**Table of Poisson's ratio and density for crystals that contain indium**

In this round I calculated Poisson's ratio and density for 11 crystals that contain indium using the unnamed plane-wave code with PBE, and I list the values here.

```
crystal             Poisson's ratio  density (g/cm³)
Lu3InS4 (Pm-3m)               0.327              7.6
AlGa3In4O12 (R3)              0.303              6.6
YGaIn2O6 (R3)                 0.326              6.3
In2CO (P3m1)                  0.343              6.3
YGaIn2N4 (Cm)                 0.336              5.9
AlInO3 (R32)                  0.305              5.8
In3Sb2As (P3m1)               0.285              5.4
GaIn3Sb2As2 (Fmm2)            0.271              5.4
InAs (zinc blende)            0.283              5.3
In2AsP (P3m1)                 0.282              5.0
In8TeSeS6 (Cm)                0.171              4.9
```

I find the highest density for Lu3InS4, at 7.6 g/cm³, and the lowest density for In8TeSeS6, at 4.9 g/cm³. As far as I can see, the density tends to follow the Poisson's ratio: where the Poisson's ratio is higher, the density is usually higher too.

The trend does not hold for YGaIn2N4 and AlGa3In4O12. Although the Poisson's ratio of YGaIn2N4 is higher (0.336 compared with 0.303), its density of 5.9 g/cm³ is lower than the 6.6 g/cm³ of AlGa3In4O12. In2CO and Lu3InS4 break the tendency as well. In my results In2CO has the higher Poisson's ratio, 0.343 against 0.327 for Lu3InS4, while its density of 6.3 g/cm³ is lower than the 7.6 g/cm³ I obtained for Lu3InS4. For the 4 entries that contain arsenic, I get a mean density of 5.3 g/cm³. The other crystals give a mean of 6.2 g/cm³.